Crystals that contain bismuth: band gaps

The following table gathers calculated band gaps for 12 crystals that contain bismuth. The calculations were performed in VASP at the PBE+D4 level. The calculations start from structures that had been relaxed with PBE+D3(BJ). The mean atomic mass is not a result of the calculations but follows directly from the chemical formula.

| crystal | structure | mean atomic mass (u) | band gap (eV) |
|---|---|---|---|
| Bi8Te9 | R-3m | 165.90 | 0.000 |
| Bi3SbTe6 | Cm | 151.43 | 0.158 |
| Bi4Te3Se3 | P2/m | 145.56 | 0.164 |
| Bi3Se4 | R-3m | 134.69 | 0.000 |
| BiSbSe2I2 | P2_1/m | 123.75 | 1.246 |
| BiSbTe2S | R3m | 123.60 | 0.393 |
| AuBiBr4 | Cmmm | 120.93 | 0.470 |
| Bi2Sb2Te2Se3S | Pm | 118.57 | 0.539 |
| BiBr3 | C2/m | 112.17 | 2.683 |
| BiSbS2I2 | Pmn2_1 | 108.11 | 1.556 |
| LaBiI2O2 | P4mm | 105.61 | 1.640 |
| AuBiF4 | Cmmm | 80.32 | 0.482 |

There is a general tendency for the mean atomic mass to be lower in those crystals whose band gap is larger. Compare BiBr3 with AuBiF4. With 2.683 eV against 0.482 eV, BiBr3 has a larger band gap, yet its mean atomic mass of 112.17 u is higher than the 80.32 u of AuBiF4. Averaged over the 3 crystals that contain iodine, the band gap is 1.481 eV, compared with 0.543 eV for the others.